This table holds calculated density of states near the Fermi level, formation energy and volume per atom for 12 crystals of space group P-6m2 that contain nitrogen. The method was PBEsol, and the program was VASP.

| crystal | DOS within 0.2 eV of the Fermi level (states/eV per atom) | formation energy (eV/atom) | volume per atom (Å³) |
|---|---|---|---|
| ScNbN2Cl2 | 0.731 | -1.0654 | 16.71 |
| Ti4AlCoN2 | 0.726 | -1.1718 | 12.07 |
| ScV2N2Cl | 0.667 | -1.2230 | 11.94 |
| Hf3MoN4 | 0.513 | -1.4813 | 10.93 |
| TaNb4C2N3 | 0.429 | -0.9372 | 10.89 |
| Ta2W3CN4 | 0.405 | -0.5597 | 10.44 |
| AlInGe4N2 | 0.322 | 0.2248 | 16.97 |
| TiTa4N5 | 0.311 | -1.4164 | 10.45 |
| Lu2MoN2O2 | 0.304 | -1.8817 | 12.87 |
| TaW2CN2 | 0.304 | -0.6885 | 10.33 |
| Na2BrN | 0.284 | -0.7795 | 20.65 |
| Zr3HfN4 | 0.281 | -1.9317 | 11.68 |

The density of states near the Fermi level is highest for ScNbN2Cl2 and lowest for Zr3HfN4. No clear link between formation energy and density of states near the Fermi level appears here.